We calculated the density of states near the Fermi level and mean nearest-neighbour distance of 8 crystals that contain iridium with PBEsol in the unnamed code and give the results in the table. The mean atomic mass is read off the formula, so it does not depend on the calculations.

| crystal | mean atomic mass (u) | DOS within 0.2 eV of the Fermi level (states/eV per atom) | mean nearest-neighbour distance (Å) |
|---|---|---|---|
| AlIr7 (Fm-3m) | 171.6 | 0.77 | 2.703 |
| HoIr2Sn2 (I4/mmm) | 157.4 | 1.43 | 2.739 |
| TiIr2W (P4/mmm) | 154.0 | 0.83 | 2.726 |
| PdIrGe2 (P2_1) | 111.0 | 0.54 | 2.579 |
| TiIrRuGe (P4mm) | 103.4 | 0.76 | 2.620 |
| Ni3Ag4Ir (R3m) | 100.0 | 1.07 | 2.600 |
| Al2RhIr (Heusler) | 87.3 | 0.33 | 2.582 |
| Ti2NiIrSi4 (Pm) | 57.4 | 0.47 | 2.389 |

In most cases a crystal whose density of states near the Fermi level is higher than another's also has a mean nearest-neighbour distance that is larger. One case against the tendency: Ni3Ag4Ir has a density of states near the Fermi level of 1.07 states/eV per atom and AlIr7 one of 0.77 states/eV per atom, but the mean nearest-neighbour distance of Ni3Ag4Ir (2.600 Å) is smaller than that of AlIr7 (2.703 Å). The highest density of states near the Fermi level in the set belongs to HoIr2Sn2 at 1.43 states/eV per atom, the lowest to Al2RhIr at 0.33 states/eV per atom.